The numbers in this table are calculated, not measured: lattice parameter a and band gap for 11 crystals of space group P3m1 that contain phosphorus, from r2SCAN runs in GPAW 26.7.0. The mean atomic mass is not a calculated result. It follows directly from the formula.

```json
[
  {"crystal": "YGaP2", "a (Å)": 4.12, "band gap (eV)": 1.044, "mean atomic mass (u)": 55.14},
  {"crystal": "Al3P2N", "a (Å)": 3.62, "band gap (eV)": 0.598, "mean atomic mass (u)": 26.15},
  {"crystal": "Ga3AsPN", "a (Å)": 3.71, "band gap (eV)": 0.000, "mean atomic mass (u)": 54.85},
  {"crystal": "B3PN2", "a (Å)": 2.78, "band gap (eV)": 0.000, "mean atomic mass (u)": 15.24},
  {"crystal": "AlB2AsP2", "a (Å)": 3.48, "band gap (eV)": 0.758, "mean atomic mass (u)": 30.91},
  {"crystal": "IrPbAsP", "a (Å)": 3.72, "band gap (eV)": 0.000, "mean atomic mass (u)": 126.33},
  {"crystal": "CsKSn2P2", "a (Å)": 4.05, "band gap (eV)": 0.989, "mean atomic mass (u)": 78.56},
  {"crystal": "YAlP2", "a (Å)": 4.13, "band gap (eV)": 1.677, "mean atomic mass (u)": 44.46},
  {"crystal": "Al4GaInP6", "a (Å)": 3.92, "band gap (eV)": 1.491, "mean atomic mass (u)": 39.86},
  {"crystal": "Ga3AsP2", "a (Å)": 3.92, "band gap (eV)": 1.650, "mean atomic mass (u)": 57.67},
  {"crystal": "AlB2P2N", "a (Å)": 2.80, "band gap (eV)": 0.000, "mean atomic mass (u)": 20.76}
]
```

Of all crystals in the table, YAlP2 has the largest lattice parameter a (4.13 Å) and B3PN2 the smallest lattice parameter a (2.78 Å). Band gap and lattice parameter a tend to go up together here: where the band gap is larger, the lattice parameter a is mostly larger as well. AlB2AsP2 and IrPbAsP don't fit this. The band gap of AlB2AsP2 is larger (0.758 eV vs. 0.000 eV), but its lattice parameter a of 3.48 Å is smaller than the 3.72 Å of IrPbAsP. Mean lattice parameter a: 3.02 Å for the 3 crystals that contain boron, 3.90 Å for all others.